Here we collect calculated values of the maximum zone-centre phonon frequency without LO shift, elastic constant C12, Poisson's ratio and minimum optical phonon frequency for 8 crystals of space group Pm-3m. Every value comes from SevenNet-0 calculations run in SevenNet.

```
crystal  max. phonon at Γ, no LO shift (cm⁻¹)  C12 (GPa)  Poisson's ratio  min. optical phonon at Γ (cm⁻¹)
Ta3VC4                                  550.8        194            0.337                             79.8
Cr3GaN                                  611.4        151            0.393                             61.1
V3CdN                                   554.0        147            0.366                             80.8
Sc3TiN4                                 439.2        131            0.291                           -109.2
Ca3SnO                                  236.4         37            0.260                             92.3
Ba3GeO                                  202.8         25            0.307                             28.1
Ca3SnS                                  362.0         21            0.293                             52.7
Ca3SnSe                                 336.8         19            0.293                             18.3
```

The Poisson's ratio ranges from 0.260 for Ca3SnO up to 0.393 for Cr3GaN. There is a tendency, rather than a strict rule, for a higher maximum zone-centre phonon frequency without LO shift to accompany a higher Poisson's ratio. One case running against this is Sc3TiN4, whose maximum zone-centre phonon frequency without LO shift (439.2 cm⁻¹) exceeds that of Ba3GeO (202.8 cm⁻¹) while its Poisson's ratio (0.291) is lower than that of Ba3GeO (0.307). In the table, a negative frequency stands for an imaginary one. An imaginary frequency means that the structure is not stable in this form.